## Calculated band gap and surface energy of films that contain cadmium

The values in the table are the band gap and surface energy of 9 films that contain cadmium, each calculated with PBE+D3 in SIESTA.

| crystal | crystal structure | film | band gap (eV) | surface energy (J/m²) |
|---|---|---|---|---|
| Cd2PI(11-20) | R3m | 4.3 Å | 2.3 | 0.351 |
| CdHgTeS(11-20) | R3m | 6.6 Å | 1.2 | 0.376 |
| ZnCdTeSe(11-20) | R3m | 8.6 Å | 1.6 | 0.442 |
| CdHgSeS(11-20) | R3m | 6.4 Å | 1.3 | 0.479 |
| Cd4SeS3(010) | Cm | 8.5 Å | 2.0 | 0.516 |
| MgZn3CdSe5(11-20) | R3m | 8.2 Å | 2.1 | 0.542 |
| CdSO4(100) | Pmn2_1 | 13.2 Å | 2.6 | 0.637 |
| CdS(110) | zinc blende | 6.2 Å | 1.9 | 0.648 |
| CdO(110) | zinc blende | 7.3 Å | 0.8 | 1.091 |

Across these crystals, the surface energy and the band gap appeared to vary independently.